**Elemental crystals and their calculated Poisson's ratio and elastic constant C12**

We calculated the Poisson's ratio and elastic constant C12 of 8 elemental crystals with r2SCAN+D3(BJ) as implemented in GPAW, and the table that follows reports the values obtained.

```
crystal      Poisson's ratio  C12 (GPa)
Cd (hcp)                0.31         56
As (R-3m)               0.21         46
Tl (hcp)                0.43         34
Ca (fcc)                0.28         16
Li (bcc)                0.36         14
Sr (fcc)                0.30         11
Na (bcc)                0.33          8
Te (P3_121)             0.22          7
```

In the present set, the elastic constant C12 varies without any clear dependence on the Poisson's ratio. The elastic constant C12 spans a range from 7 GPa for Te up to 56 GPa for Cd.